This record gives calculated electron affinity and band gap for 6 sheets that contain sulfur. The calculations were run in VASP 6.6.1 with revTPSS. The crystal structures had been relaxed with PBE+D3(BJ) beforehand.

```
crystal              form  electron affinity (eV)  band gap (eV)
WMoS4        single layer                    4.03          1.807
Bi2Sb2Te3S3      2 layers                    4.75          0.548
SnS2             3 layers                    5.17          1.570
Zr2Se3S      single layer                    5.29          0.475
ZrHfS4           2 layers                    5.33          1.078
ZrSnS4           2 layers                    6.35          0.262
```

The largest electron affinity in the table belonged to ZrSnS4, at 6.35 eV, and the smallest to WMoS4, at 4.03 eV. In most cases, the crystals with the larger band gap showed the smaller electron affinity. The trend did not hold for SnS2 compared with Bi2Sb2Te3S3. Although SnS2 had the larger band gap (1.570 eV versus 0.548 eV), its electron affinity (5.17 eV) was larger than that of Bi2Sb2Te3S3 (4.75 eV). Of the entries, 3 contain zirconium. Their mean electron affinity was 5.66 eV, against 4.65 eV for the others.